## Table of band gap and density for crystals of three elements

This table collects calculated band gap and density for 10 crystals of three elements, obtained with r2SCAN in VASP. The mean atomic mass follows from the chemical formula alone.

\begin{tabular}{lrrrr}
\hline
crystal & structure & mean atomic mass (u) & band gap (eV) & density (g/cm³) \\
\hline
Al2GaN3 & Cm & 27.6 & 3.88 & 4.27 \\
GaIn3P4 & Pmm2 & 67.3 & 1.18 & 4.60 \\
Ag2ClF & R-3m & 67.5 & 0.31 & 6.44 \\
HfPdCl3 & cubic perovskite & 78.3 & 0.00 & 5.81 \\
In2BiP & P-4m2 & 117.4 & 0.00 & 6.16 \\
NaCdCl3 & cubic perovskite & 48.4 & 2.58 & 2.91 \\
Y2CF2 & P-3m1 & 45.6 & 1.48 & 5.15 \\
Al3Sb2P & Imm2 & 59.2 & 1.16 & 3.76 \\
NaSnF3 & cubic perovskite & 39.7 & 1.13 & 3.32 \\
Sn2TeSe & P4/mmm & 111.0 & 0.16 & 6.17 \\
\hline
\end{tabular}

A higher mean atomic mass mostly goes with a smaller band gap in this table. GaIn3P4 and NaSnF3 are one exception to this tendency: GaIn3P4 has the higher mean atomic mass (67.3 u against 39.7 u), yet its band gap is larger (1.18 eV against 1.13 eV).